Point defects in crystals that contain silicon: calculated maximum gap near the Fermi level and change in volume per atom

The following table summarizes calculated maximum gap near the Fermi level and change in volume per atom for 12 point defects in crystals that contain silicon. The calculations employed LDA as implemented in VASP.

| crystal | crystal structure | defect | max. gap near the Fermi level (eV) | change in volume (%) |
|---|---|---|---|---|
| SiGe | P3m1 | Sb-doped, cell of 24 atoms | 0.3 | 2.01 |
| SiC | R3m | 12.5% O | 0.5 | 1.84 |
| SiGeSn2O8 | C2/m | Sb-doped, cell of 36 atoms | 1.3 | 1.32 |
| SnSiO4 | Pc | B-doped, cell of 24 atoms | 1.4 | -8.73 |
| TiSiO4 | Cmmm | Ga-doped, cell of 24 atoms | 1.7 | -0.32 |
| Mg2SiSnN4 | I-4 | Sb-doped, cell of 32 atoms | 1.7 | 4.24 |
| Zn4Si3GeN8 | P-4 | B-doped, cell of 32 atoms | 2.3 | -3.16 |
| Mg2SiGeO6 | R3 | Sn-doped, cell of 40 atoms | 2.6 | 4.58 |
| ZnSiO3 | R-3 | 25% Sn | 3.2 | 6.62 |
| Zr2SiGeO8 | I-4 | La-doped, cell of 24 atoms | 3.9 | 5.47 |
| SiGeO4 | Pc | B-doped, cell of 24 atoms | 4.2 | -6.28 |
| SiO2 | P3_221 | Ge-doped, cell of 27 atoms | 5.3 | 0.50 |

The largest maximum gap near the Fermi level in the table, 5.3 eV, belongs to Ge-doped SiO2, and the smallest, 0.3 eV, to Sb-doped SiGe. No consistent trend connects the maximum gap near the Fermi level with the change in volume per atom in the present data.